Substitution energy, change in volume per atom and distance to the site's neighbours for a set of point defects in crystals that contain manganese

For this exercise I calculated the substitution energy, change in volume per atom and distance to the site's neighbours of 12 point defects in crystals that contain manganese with SevenNet-0, running SevenNet, and collected the results in the table below.

```
crystal      crystal structure                                                             defect  substitution energy (eV)  change in volume (%)  mean distance to neighbours (Å)
MnFe2NiB2                 Fmm2                                         Co-doped, cell of 36 atoms                     −0.20                  1.29                            2.483
Nb2MnCoSb2                 R3m                                         Ni-doped, cell of 24 atoms                      0.10                  0.26                            2.637
MnAl2Ni3                P4/mmm                                         Fe-doped, cell of 24 atoms                      0.27                 −0.15                            2.480
MnAl2FeRh4              P4/mmm                                         Co-doped, cell of 32 atoms                      0.55                 −0.57                            2.603
Sc2MnSe4              I4_1/amd                                         Cr-doped, cell of 28 atoms                      0.67                 −0.01                            2.526
CaMnSi                  P4/nmm                                         Ga-doped, cell of 24 atoms                      0.73                  1.27                            2.518
MnSe                      R-3m                                         Sb-doped, cell of 28 atoms                      0.74                  2.68                            2.859
MnGaCo2                Heusler                                         Zn-doped, cell of 32 atoms                      0.75                  0.01                            2.486
Mg2Mn3AlSe8               R-3m                                         Ga-doped, cell of 28 atoms                      1.05                 −0.14                            2.506
MnPt3               Cu3Au type                                         Ag-doped, cell of 32 atoms                      1.22                  0.66                            2.828
Mn6Ni16P7                Fm-3m                                          S-doped, cell of 29 atoms                      1.73                  0.19                            2.228
LaMnSi2                   Cmcm  Ba-doped, −1% biaxial strain in the (010) plane, cell of 32 atoms                      1.85                  1.38                            3.282
```

Distance to the site's neighbours does not follow substitution energy here in any way I can make out. No crystal in the table has a substitution energy above that of Ba-doped LaMnSi2 (1.85 eV) or below that of Co-doped MnFe2NiB2 (−0.20 eV).

Each defect is neutral, and its energy counts atoms as exchanged with the pure elements.